The ionisation energy and electron affinity of 14 single layers were calculated with r2SCAN+rVV10 in VASP, and the results are collected in the following table. The calculations were done on structures relaxed beforehand with a separate method, r2SCAN.

```
crystal     ionisation energy (eV)  electron affinity (eV)
FeCl3                          7.8                     6.6
VClO                           5.8                     5.5
VBrO                           5.5                     5.3
ZrSe2                          6.0                     5.1
PbAsSe                         6.0                     5.0
Zr4Te5Se3                      5.0                     4.9
Zr3Te2Se3S                     5.2                     4.9
ScCl3                          8.6                     4.2
PbBr2                          7.3                     4.1
WMo2Se6                        5.5                     4.0
W2SeS3                         5.8                     3.9
Ga2InSe2S                      6.1                     3.9
CdI2                           6.6                     3.5
ZnI2                           6.3                     3.1
```

The electron affinity is largest for FeCl3, at 6.6 eV, and smallest for ZnI2, at 3.1 eV. If we compare the ionisation energy with the electron affinity, no clear pattern emerges from these crystals. Averaging the electron affinity over the 3 crystals that contain chlorine gives 5.4 eV, compared with 4.3 eV for the rest.